# Calculated density of states near the Fermi level and work function for films with (11-20) faces

For 8 films with (11-20) faces, I give the density of states near the Fermi level and work function below. These are calculated values, obtained with HISS as implemented in the unnamed plane-wave code. The geometries come from an earlier relaxation with r2SCAN.

| crystal | crystal structure | film | DOS within 0.2 eV of the Fermi level (states/eV per atom) | work function (eV) |
|---|---|---|---|---|
| Zr2S(11-20) | CdI2 type | 10.6 Å | 0.426 | 3.15 |
| NbWSi2C4(11-20) | P3m1 | 7.8 Å | 0.171 | 4.16 |
| Hf4BiAsP2(11-20) | P-6m2 | 3.7 Å | 0.347 | 4.56 |
| VSi2(11-20) | P6_222 | 7.5 Å | 0.336 | 4.50 |
| ScInCu(11-20) | P6_3/mmc | 9.0 Å | 0.548 | 4.35 |
| Sc3S2(11-20) | R-3m | 3.6 Å | 0.868 | 3.05 |
| YNbN2(11-20) | P6_3/mmc | 4.7 Å | 0.260 | 3.21 |
| BaPdAs(11-20) | P-6m2 | 6.5 Å | 0.327 | 2.92 |

For work function, the range runs from 2.92 eV for BaPdAs(11-20) up to 4.56 eV for Hf4BiAsP2(11-20). Across this table, knowing the work function says little about the density of states near the Fermi level.